**Volume per atom and density of crystals of space group I4/mmm**

For 17 crystals of space group I4/mmm we computed the volume per atom and density with PBE in VASP, and the results are collected in the table. The mean atomic mass is not a calculated property here. It is taken straight from the composition given by the formula.

| crystal | mean atomic mass (u) | volume per atom (Å³) | density (g/cm³) |
|---|---|---|---|
| NiCu3 | 62.3 | 11.65 | 8.89 |
| Zr3HfC4 | 62.5 | 12.93 | 8.03 |
| Ni9Sn2Sb | 74.0 | 13.02 | 9.43 |
| Hf2Nb2C3 | 82.7 | 13.49 | 10.18 |
| FePt2 | 148.7 | 14.54 | 16.98 |
| CaRh2P2 | 61.6 | 15.87 | 6.44 |
| Cd2Pt10AsP | 163.0 | 16.44 | 16.46 |
| NbMo4 | 95.3 | 16.58 | 9.55 |
| LaRh2Si2 | 80.2 | 17.71 | 7.52 |
| MgAl2 | 26.1 | 18.31 | 2.37 |
| ZnPb2N2 | 101.6 | 18.85 | 8.95 |
| Zn2SnS3 | 57.6 | 19.55 | 4.89 |
| CaGa2Si2 | 47.1 | 20.06 | 3.90 |
| Zr2Zn | 82.6 | 20.54 | 6.68 |
| YSi2 | 48.4 | 21.73 | 3.69 |
| K2SeBr6 | 70.7 | 33.94 | 3.46 |
| Sr2Bi | 128.1 | 39.98 | 5.32 |

- The density and the volume per atom broadly run against each other here. Where the density is higher, the volume per atom is mostly smaller.
- The tendency does not hold for Cd2Pt10AsP and NiCu3. The density of Cd2Pt10AsP is higher, 16.46 g/cm³ compared with 8.89 g/cm³, but its volume per atom, 16.44 Å³, is larger than that of NiCu3, 11.65 Å³.
- The higher density of Cd2Pt10AsP comes from the mass of its atoms. Their average is 163.0 u, against 62.3 u for NiCu3, and that more than offsets the extra volume per atom.
- Among these crystals, NiCu3 has the smallest volume per atom, 11.65 Å³, while Sr2Bi has the largest volume per atom, 39.98 Å³.